For 9 crystals that contain oxygen, I calculated the minimum direct gaps with WC, using GPAW. The values are collected below. Structural relaxation was carried out separately, with r2SCAN, prior to these calculations. The mean atomic mass is not a result of the calculations. It follows directly from the formula. As a caveat, the calculations do not demonstrate that all of these crystals can be produced. Some of them have so far been described only on paper.

| crystal | structure | mean atomic mass (u) | minimum direct gap (eV) |
|---|---|---|---|
| ScBiO3 | R3c | 60.39 | 3.17 |
| InAgW2O8 | P2/c | 59.86 | 2.04 |
| SnO2 | P6_222 | 50.24 | 2.04 |
| BaCaZr2O6 | I-42m | 45.59 | 3.66 |
| BaSr2Ti3O9 | P4/mmm | 40.01 | 2.08 |
| GeO2 | P4_12_12 | 34.88 | 3.53 |
| ScNbSiGeO8 | I-4m2 | 30.55 | 3.32 |
| Ti2N2O | Cmc2_1 | 27.95 | 2.15 |
| KScTi2O6 | Amm2 | 27.58 | 2.97 |

With mean atomic masses of 60.39 u and 59.86 u, ScBiO3 and InAgW2O8 hardly differ in this respect, whereas their minimum direct gaps of 3.17 eV and 2.04 eV do. The mean atomic mass and the minimum direct gap vary largely independently of each other in these data.